For 8 crystals of space group F-43m that contain rhenium, density and lattice parameter a were calculated with PBE, using VASP 6.6.1. The results are tabulated below.

| crystal | density (g/cm³) | a (Å) |
|---|---|---|
| NaIrRe4 | 16.23 | 7.32 |
| KSrRe4 | 12.20 | 7.80 |
| ReBiH4 | 10.79 | 6.27 |
| IrReS4 | 9.51 | 7.07 |
| Au2ReO4 | 9.05 | 7.79 |
| RuReP4 | 8.40 | 6.88 |
| InReSe4 | 7.39 | 8.21 |
| InReS4 | 6.85 | 7.47 |

Of all entries, InReSe4 shows the largest lattice parameter a (8.21 Å) and ReBiH4 the smallest (6.27 Å). In this set, lattice parameter a does not follow density in any clear way.